**Notes on minimum direct gap and volume per atom of crystals that contain strontium**

For 13 crystals that contain strontium I calculated the minimum direct gap and volume per atom with LDA, using Quantum ESPRESSO. The results are in the table.

```
crystal            structure  minimum direct gap (eV)  volume per atom (Å³)
SrCaTi2O6              Fm-3m                     1.86                  11.3
SrMgGe          half-Heusler                     0.93                  27.1
CsSrH3      cubic perovskite                     2.30                  21.0
Sr2ScNbO6               Amm2                     1.51                  12.8
SrGaSiH                 P3m1                     1.15                  17.4
SrP                    P-62m                     1.03                  26.6
BaSrZrPbO6              Pmmm                     2.24                  14.4
BaSrHf2O6              Fm-3m                     3.66                  13.5
SrO                 P6_3/mmc                     2.64                  19.2
Sr3Ca2O5                C2/m                     3.30                  15.0
Sr2RuH6                Fm-3m                     2.20                  11.4
SrO              zinc blende                     3.43                  20.5
SrWO4                 I4_1/a                     4.35                  13.8
```

There is no clear tendency linking volume per atom and minimum direct gap among these entries. Mean minimum direct gap: 2.87 eV for the 8 crystals that contain oxygen, 1.52 eV for the others.